# A survey of mean nearest-neighbour distance and density of states near the Fermi level in crystals of two elements

Listed below are 10 crystals of two elements together with their mean nearest-neighbour distance and density of states near the Fermi level, as calculated with revPBE in SIESTA. The mean atomic mass column needs no calculation, since it is fixed by the formula of each crystal.

```
crystal   structure  mean nearest-neighbour distance (Å)  DOS within 0.2 eV of the Fermi level (states/eV per atom)  mean atomic mass (u)
HfRu      CsCl type                               2.8262                                                        0.2                 139.8
ScAu2        I4/mmm                               2.9059                                                        0.4                 146.3
HgS       rock salt                               2.7785                                                        0.4                 116.3
WMo       CsCl type                               2.7583                                                        0.5                 139.9
InTl           R-3m                               3.5087                                                        0.5                 159.6
InPt3    Cu3Au type                               2.8837                                                        0.8                 175.0
AlRu      CsCl type                               2.6102                                                        0.8                  64.0
IrS2           Pnnm                               2.3767                                                        0.9                  85.4
TcW3          Pm-3n                               2.6013                                                        0.9                 162.1
IrRu      CsCl type                               2.6859                                                        1.7                 146.6
```

The density of states near the Fermi level spans a range from 0.2 states/eV per atom for HfRu to 1.7 states/eV per atom for IrRu. The mean nearest-neighbour distance and the density of states near the Fermi level broadly run against each other: where the mean nearest-neighbour distance is larger, the density of states near the Fermi level is usually lower. One exception is InTl: its mean nearest-neighbour distance of 3.5087 Å is larger than that of HfRu (2.8262 Å), but its density of states near the Fermi level, 0.5 states/eV per atom, is higher than the 0.2 states/eV per atom of HfRu.